Calculations with r2SCAN in the unnamed plane-wave code gave the minimum direct gap, basal-plane lattice thermal conductivity at 300 K and formation energy of the 8 crystals that contain indium shown below.

```
crystal	minimum direct gap (eV)	basal-plane lattice thermal conductivity at 300 K (W/(m K))	formation energy (eV/atom)
Al5InN6 (P3m1)	1.88	142.5	-1.31
Zn2InCuS4 (I-42m)	1.19	13.1	-0.82
Al3Ga2InAs6 (P3m1)	0.82	30.9	-0.51
Al2In3As5 (I-4m2)	0.85	18.7	-0.47
AlGa2In2As5 (I-4m2)	0.75	22.6	-0.45
AlIn3As2P2 (R3m)	0.92	25.9	-0.44
Ga4In3As7 (R3m)	0.18	18.0	-0.40
Ga2In4As3P3 (P3m1)	0.40	19.4	-0.38
```

- Of all entries, Al5InN6 has the largest minimum direct gap, at 1.88 eV. Ga4In3As7 has the smallest, at 0.18 eV.
- Crystals with a higher formation energy tend to have a smaller minimum direct gap.
- AlIn3As2P2 and Al3Ga2InAs6 depart from this. AlIn3As2P2 has the higher formation energy (-0.44 eV/atom against -0.51 eV/atom), yet its minimum direct gap is larger (0.92 eV against 0.82 eV).
- For the 4 entries that contain gallium, the mean minimum direct gap comes to 0.54 eV. For the rest it is 1.21 eV.